### Table of ionisation energy and band gap: films with (11-20) faces

For 9 films with (11-20) faces I calculated the ionisation energy and band gap with PBE0@PBE, using GPAW. The results are in the table. I did not relax the structures with the method used for these numbers. They were relaxed with r2SCAN first.

```
crystal           crystal structure    film  ionisation energy (eV)  band gap (eV)
GeSnSeS(11-20)                  R3m   8.0 Å                   5.440            2.1
MgCdSeS(11-20)                 P3m1  12.5 Å                   6.866            3.4
Al2SbP(11-20)                   R3m  12.4 Å                   5.559            1.9
Cd2HgS3(11-20)                 P3m1   4.1 Å                   6.819            3.4
Ba2TlPCl2(11-20)              P-6m2   6.6 Å                   3.410            1.5
KInS2(11-20)                   R-3m   7.9 Å                   6.281            4.1
Cs2PtC2(11-20)                P-3m1   5.8 Å                   2.229            1.8
NaNbO3(11-20)                   R3c   8.2 Å                   8.731            5.5
CaGaGeH(11-20)                 P3m1   8.3 Å                   4.638            1.7
```

As a rule in this table, a larger band gap goes together with a higher ionisation energy. An exception is KInS2(11-20): its band gap is larger than that of MgCdSeS(11-20) (4.1 eV against 3.4 eV), yet its ionisation energy is lower (6.281 eV against 6.866 eV).